**Table of density and mean nearest-neighbour distance for crystals of two elements**

The table lists the density and mean nearest-neighbour distance of 9 crystals of two elements, calculated with PET-MAD-S 1.6 in UPET.

```
crystal              density (g/cm³)  mean nearest-neighbour distance (Å)
Si3Ge2 (C2/m)                  3.607                               2.3724
Al5Cu (Cmmm)                   3.669                               2.7217
Sb2O3 (Fdd2)                   4.474                               1.9611
Ti2Ge (R-3m)                   5.162                               2.5061
SbSe2 (C2/c)                   5.386                               2.6387
GeSn (P3m1)                    5.422                               2.6422
Bi7As (R3m)                    9.089                               2.9264
Ru2Mo (cubic Laves)           11.163                               2.6468
W3Mo (Cmmm)                   16.899                               2.7407
```

W3Mo has the highest density, 16.899 g/cm³, while Si3Ge2 has the lowest, 3.607 g/cm³. Where the mean nearest-neighbour distance is larger, the density is mostly higher too. Compare Al5Cu and SbSe2: the mean nearest-neighbour distance is 2.7217 Å for Al5Cu and 2.6387 Å for SbSe2, while the density is 3.669 g/cm³ and 5.386 g/cm³. So the crystal with the larger mean nearest-neighbour distance here has the lower density. The mean nearest-neighbour distance hardly differs between GeSn (2.6422 Å) and Ru2Mo (2.6468 Å), while the density does: 5.422 g/cm³ against 11.163 g/cm³.